The table below lists mean nearest-neighbour distance and density of states near the Fermi level for 7 crystals that contain nitrogen, calculated with PW91 in GPAW 26.7.0.

| crystal | structure | mean nearest-neighbour distance (Å) | DOS within 0.2 eV of the Fermi level (states/eV per atom) |
|---|---|---|---|
| WN | WC type | 2.20 | 0.52 |
| InN | rock salt | 2.35 | 0.01 |
| MoN | WC type | 2.18 | 0.56 |
| In2AsN | P-4m2 | 2.35 | 0.15 |
| NbN | WC type | 2.23 | 0.12 |
| HfNbCN | P3m1 | 2.24 | 0.18 |
| ScN | rock salt | 2.25 | 0.02 |

Crystals with a higher density of states near the Fermi level mostly have a smaller mean nearest-neighbour distance. Compare In2AsN and ScN: In2AsN has the higher density of states near the Fermi level (0.15 states/eV per atom, 0.02 states/eV per atom), yet its mean nearest-neighbour distance of 2.35 Å is larger than that of ScN, 2.25 Å. Values of density of states near the Fermi level range from 0.01 states/eV per atom for InN to 0.56 states/eV per atom for MoN.